A survey of formation energy and density in crystals that contain silver

Calculations with MS0 in VASP 6.6.1 supplied the formation energy and density for the 11 crystals that contain silver listed here.

```
crystal,formation energy (eV/atom),density (g/cm³)
AgBiTe2 (R-3m),-0.1343,8.384
AgBiTe2 (P4/mmm),-0.0370,8.220
TlAgHg2Te4 (I-42m),-0.2060,7.434
InAgHg2Te4 (I-42m),-0.2788,6.973
BeAg2SnSe4 (I-42m),-0.3493,5.621
In2AgAsSe2 (I-4m2),-0.3552,5.576
InCd2AgSe4 (I-42m),-0.5177,5.557
NaBeAgSnSe4 (I-4),-0.5767,4.719
Ag3PS4 (I-42m),-0.1726,4.606
Al2AgAsSe2 (I-4m2),-0.6428,4.526
Sc2AgAsSe2 (I-4m2),-1.0209,4.242
```

The highest formation energy in the table belongs to AgBiTe2 (P4/mmm) (-0.0370 eV/atom), the lowest to Sc2AgAsSe2 (-1.0209 eV/atom). A higher formation energy usually goes along with a higher density, although the pattern is not strict.

One departure from the rule concerns Ag3PS4 and BeAg2SnSe4. Although Ag3PS4 has the higher formation energy (-0.1726 eV/atom, compared with -0.3493 eV/atom), its density of 4.606 g/cm³ is lower than the 5.621 g/cm³ of BeAg2SnSe4. The 6 crystals that contain selenium have a mean formation energy of -0.5771 eV/atom, the others one of -0.1657 eV/atom.